## Calculated mean nearest-neighbour distance and density of states near the Fermi level of crystals that contain copper

Consider the following 6 crystals that contain copper. Their mean nearest-neighbour distance and density of states near the Fermi level were calculated using SIESTA at the PBEsol level, and the results are given in the table.

```json
[
  {"crystal": "Cu2W", "structure": "P6/mmm", "mean nearest-neighbour distance (Å)": 2.45, "DOS within 0.2 eV of the Fermi level (states/eV per atom)": 0.891},
  {"crystal": "AlNiCu2", "structure": "F-43m", "mean nearest-neighbour distance (Å)": 2.47, "DOS within 0.2 eV of the Fermi level (states/eV per atom)": 0.396},
  {"crystal": "Mg3Cu5", "structure": "C222", "mean nearest-neighbour distance (Å)": 2.58, "DOS within 0.2 eV of the Fermi level (states/eV per atom)": 0.297},
  {"crystal": "GaCu3Ag3Sb", "structure": "R3m", "mean nearest-neighbour distance (Å)": 2.60, "DOS within 0.2 eV of the Fermi level (states/eV per atom)": 0.242},
  {"crystal": "CdCuAg", "structure": "Imma", "mean nearest-neighbour distance (Å)": 2.67, "DOS within 0.2 eV of the Fermi level (states/eV per atom)": 0.341},
  {"crystal": "CuAg2", "structure": "I4/mmm", "mean nearest-neighbour distance (Å)": 2.68, "DOS within 0.2 eV of the Fermi level (states/eV per atom)": 0.277}
]
```

The density of states near the Fermi level and the mean nearest-neighbour distance broadly move in opposite directions: the crystals with a higher density of states near the Fermi level are, for the most part, those with a smaller mean nearest-neighbour distance. Compare CdCuAg with Mg3Cu5: CdCuAg has the higher density of states near the Fermi level, 0.341 states/eV per atom as against 0.297 states/eV per atom, and yet its mean nearest-neighbour distance (2.67 Å) is larger than that of Mg3Cu5 (2.58 Å).

Averaged over the 3 crystals that contain silver, the density of states near the Fermi level comes to 0.287 states/eV per atom, compared with 0.528 states/eV per atom for the rest. Looking down the density of states near the Fermi level column, the values run from 0.242 states/eV per atom for GaCu3Ag3Sb up to 0.891 states/eV per atom for Cu2W.